Computed formation energy, effective electron mass, minimum direct gap and mean nearest-neighbour distance across crystals of space group R3 that contain oxygen

I run r2SCAN calculations in VASP for 13 crystals of space group R3 that contain oxygen, and the table shows the resulting formation energy, effective electron mass, minimum direct gap and mean nearest-neighbour distance.

| crystal | formation energy (eV/atom) | electron mass (mₑ) | minimum direct gap (eV) | mean nearest-neighbour distance (Å) |
|---|---|---|---|---|
| HfZn2SnO6 | -2.37 | 0.313 | 3.4 | 2.00 |
| Y2ScInO6 | -3.37 | 0.488 | 4.6 | 2.13 |
| MgZnSn2O6 | -2.07 | 0.269 | 2.6 | 2.02 |
| LiTi2BiO6 | -2.69 | 1.603 | 3.2 | 1.94 |
| YSc2AlO6 | -3.71 | 3.756 | 5.1 | 1.99 |
| InCuSi2O6 | -2.19 | 0.370 | 0.8 | 1.83 |
| YAl2GaO6 | -3.10 | 0.411 | 5.0 | 1.93 |
| Li7NbO6 | -2.39 | 2.793 | 4.5 | 1.91 |
| LaLuScAlO6 | -3.57 | 0.775 | 4.4 | 2.03 |
| Li2HfTeO6 | -2.42 | 0.767 | 4.3 | 1.94 |
| Mg2SiSnO6 | -2.64 | 0.404 | 4.5 | 1.88 |
| LuScAlInO6 | -3.16 | 0.439 | 4.3 | 2.00 |
| LiTiSnBiO6 | -2.20 | 0.902 | 2.6 | 2.02 |

On the whole, the minimum direct gap falls as the formation energy rises: where the formation energy is higher, the minimum direct gap tends to be smaller. YAl2GaO6 and LaLuScAlO6 go against this: YAl2GaO6 has the higher formation energy (-3.10 eV/atom against -3.57 eV/atom), yet its minimum direct gap is larger, 5.0 eV against 4.4 eV.

The crystals that contain scandium (4 of them) have a mean formation energy of -3.45 eV/atom, the others one of -2.45 eV/atom. The formation energy hardly separates InCuSi2O6 (-2.19 eV/atom) from LiTiSnBiO6 (-2.20 eV/atom), while the minimum direct gap does: 0.8 eV for InCuSi2O6, 2.6 eV for LiTiSnBiO6.